**Calculated effective electron mass, density, mean nearest-neighbour distance and minimum direct gap for crystals that contain copper**

Calculations with r2SCAN+D3(BJ) in the unnamed plane-wave code provide the effective electron mass, density, mean nearest-neighbour distance and minimum direct gap of the 16 crystals that contain copper compiled below.

| crystal | electron mass (mₑ) | density (g/cm³) | mean nearest-neighbour distance (Å) | minimum direct gap (eV) |
|---|---|---|---|---|
| Cu2Bi2SeSO2 (P4mm) | 0.27 | 8.7 | 2.348 | 0.87 |
| CuAu2PS4 (I-4) | 0.15 | 6.7 | 2.207 | 0.81 |
| GaInCu2O4 (P-3m1) | 0.49 | 6.4 | 1.897 | 1.54 |
| GaCuO2 (P6_3/mmc) | 0.49 | 6.4 | 1.879 | 2.25 |
| AlInCu2O4 (P-3m1) | 0.56 | 5.9 | 1.891 | 1.86 |
| Cu6Hg3As4S12 (R3) | 0.14 | 5.5 | 2.304 | 0.61 |
| AlInCu2Se4 (P-3m1) | 0.31 | 5.1 | 2.339 | 1.14 |
| Cu2WP2Cl2 (Fmm2) | 1.19 | 4.8 | 2.264 | 1.00 |
| CuAg2PS4 (I-4) | 0.23 | 4.7 | 2.210 | 1.68 |
| CuScO2 (R-3m) | 0.68 | 4.6 | 1.890 | 2.46 |
| ZnGa2CdCu2S6 (P1) | 0.17 | 4.5 | 2.290 | 0.88 |
| Cu2SO4 (Fddd) | 0.82 | 4.3 | 1.600 | 1.65 |
| LiCuS (half-Heusler) | 0.25 | 4.1 | 2.373 | 1.47 |
| AlInCu2S4 (P-3m1) | 0.34 | 4.1 | 2.215 | 1.53 |
| CuCNO (P6_3mc) | 0.64 | 3.7 | 1.344 | 1.82 |
| Cu2GeCl6 (R-3) | 0.39 | 3.6 | 2.233 | 0.65 |

The mean nearest-neighbour distance ranges from 1.344 Å for CuCNO to 2.373 Å for LiCuS. A larger mean nearest-neighbour distance generally goes with a smaller minimum direct gap in this set.

The tendency does not hold for LiCuS relative to Cu2GeCl6: with 2.373 Å against 2.233 Å, LiCuS has the larger mean nearest-neighbour distance, but its minimum direct gap of 1.47 eV is larger than that of Cu2GeCl6, 0.65 eV. For AlInCu2O4 1.891 Å, AlInCu2S4 2.215 Å, AlInCu2Se4 2.339 Å, which differ only in one element taken down a group, the mean nearest-neighbour distance grows steadily.